## Calculated outward shift of the neighbours and maximum shift of a host atom of potassium vacancies

The table below lists the outward shift of the neighbours and maximum shift of a host atom of 15 potassium vacancies, all calculated with SevenNet-l3i5 in SevenNet.

```
crystal	crystal structure	defect	mean outward shift of neighbours (Å)	max. shift of a host atom (Å)
KH3F4	R-3c	K vacancy, cell of 31 atoms	0.086	0.3
K2TiF6	P-3m1	K vacancy, cell of 26 atoms	0.059	0.2
KMgF3	cubic perovskite	K vacancy, cell of 39 atoms	0.057	0.1
KAuF4	I4/mcm	K vacancy, cell of 23 atoms	0.119	0.1
KNa2AuO2	Pnnm	K vacancy, cell of 23 atoms	0.138	0.2
KYSO	Pmm2	K vacancy, cell of 31 atoms	0.108	0.4
KPd2O3	R-3m	K vacancy, cell of 23 atoms	0.057	0.1
KNbO3	P4mm	K vacancy, cell of 29 atoms	0.026	0.1
K2O	antifluorite	K vacancy, cell of 47 atoms	0.196	0.3
KNaCl2	R-3m	K vacancy, cell of 27 atoms	0.122	0.1
K3TaNb2O9	Amm2	K vacancy (site 2 of 2), cell of 29 atoms	0.023	0.0
KCrO2	C2/m	K vacancy, cell of 31 atoms	0.048	0.2
K4CdP2	R-3m	K vacancy (10-fold site), cell of 27 atoms	-0.134	0.4
KMgP	P4/nmm	K vacancy, cell of 23 atoms	-0.049	0.1
K5Te3	I4/m	K vacancy (15-fold site), cell of 31 atoms	-0.039	0.4
```

Of all the crystals in the table, the K vacancy in K2O has the largest outward shift of the neighbours, 0.196 Å, and the K vacancy in K4CdP2 the smallest, −0.134 Å. In this table, the maximum shift of a host atom and the outward shift of the neighbours show no clear relation to each other.